This table brings together 6 crystals that contain sulfur and reports their Fermi velocity and net spin moment per atom, which we compute with LDA in GPAW 26.7.0.

```
crystal  structure  mean Fermi velocity (×10⁵ m/s)  net moment per atom (μB)
MnZnS2      P4/mmm                            5.53                     0.981
RuS2     CdI2 type                            2.56                     0.000
NaTiSeS       Pmm2                            1.49                     0.220
CsTiSeS       Pmm2                            1.42                     0.223
RbTiSeS       Pmm2                            1.33                     0.233
KTiSeS        Pmm2                            1.33                     0.231
```

Of all entries, MnZnS2 shows the largest net spin moment per atom (0.981 μB), while RuS2 shows the smallest (0.000 μB). In this set, the net spin moment per atom does not follow the Fermi velocity in any recognizable way. The net spin moment per atom shows no steady trend as one element descends its group: NaTiSeS 0.220 μB, KTiSeS 0.231 μB, RbTiSeS 0.233 μB, CsTiSeS 0.223 μB.